# A comparison of elastic constant C44, minimum optical phonon frequency, elastic constant C11 and mean nearest-neighbour distance for crystals that contain oxygen

In the following table I have gathered the elastic constant C44, minimum optical phonon frequency, elastic constant C11 and mean nearest-neighbour distance of 17 crystals that contain oxygen, which were obtained from rigid-ion Morse calculations carried out in LAMMPS.

| crystal | C44 (GPa) | min. optical phonon at Γ (cm⁻¹) | C11 (GPa) | mean nearest-neighbour distance (Å) |
|---|---|---|---|---|
| SnSiO4 (F-43m) | 36.68 | 77 | 113.29 | 1.662 |
| AlFeO3 (R32) | 121.29 | 228 | 437.03 | 1.864 |
| Ti2CoNiO6 (R3) | 53.93 | 153 | 326.78 | 1.927 |
| Cr3FeO6 (R3) | 126.16 | 229 | 390.87 | 1.933 |
| AlCuSn2O6 (R3) | 52.53 | 82 | 310.75 | 1.955 |
| Mg4ScAlO7 (P6_3/mmc) | 41.07 | 33 | 220.90 | 1.956 |
| Zn5NiO6 (P3m1) | 42.81 | 56 | 210.98 | 1.964 |
| MgZn6O7 (R3m) | 31.90 | 41 | 218.99 | 1.964 |
| Mg2Sc3AlO8 (R-3m) | 69.07 | 181 | 272.82 | 2.001 |
| Mg4ZrSnO8 (F-43m) | 83.21 | 139 | 155.92 | 2.001 |
| ZnSnO3 (R-3) | 40.33 | 129 | 289.82 | 2.013 |
| Mg2ZrO4 (spinel) | 84.63 | 144 | 139.60 | 2.040 |
| BaZrFe2O6 (R3) | 55.85 | 120 | 285.98 | 2.049 |
| CoNi5O6 (P-3m1) | 109.66 | 87 | 338.87 | 2.098 |
| Mg3ZnO4 (P4/mmm) | 109.28 | 146 | 313.53 | 2.099 |
| Sr3ZrTi2O9 (P-3m1) | 88.08 | 109 | 297.73 | 2.133 |
| Ca2MgO3 (P-3m1) | 86.53 | 159 | 193.55 | 2.283 |

In most cases, the crystals with a higher minimum optical phonon frequency are also the ones whose elastic constant C44 is higher, so the two properties tend to rise together. Ti2CoNiO6 does not follow this trend, however: its minimum optical phonon frequency is higher than that of CoNi5O6 (153 cm⁻¹ against 87 cm⁻¹), yet its elastic constant C44, 53.93 GPa, is lower than the 109.66 GPa of CoNi5O6. Likewise, when Mg2Sc3AlO8 is compared with Sr3ZrTi2O9, the minimum optical phonon frequency is higher for Mg2Sc3AlO8 (181 cm⁻¹ rather than 109 cm⁻¹), and yet its elastic constant C44 is lower (69.07 GPa rather than 88.08 GPa). The two ends of the range of elastic constant C44 are Cr3FeO6, with the highest elastic constant C44 of 126.16 GPa, and MgZn6O7, with the lowest elastic constant C44 of 31.90 GPa. The mean elastic constant C44 of the other crystals is 66.41 GPa, while the 3 that contain iron reach a mean of 101.10 GPa.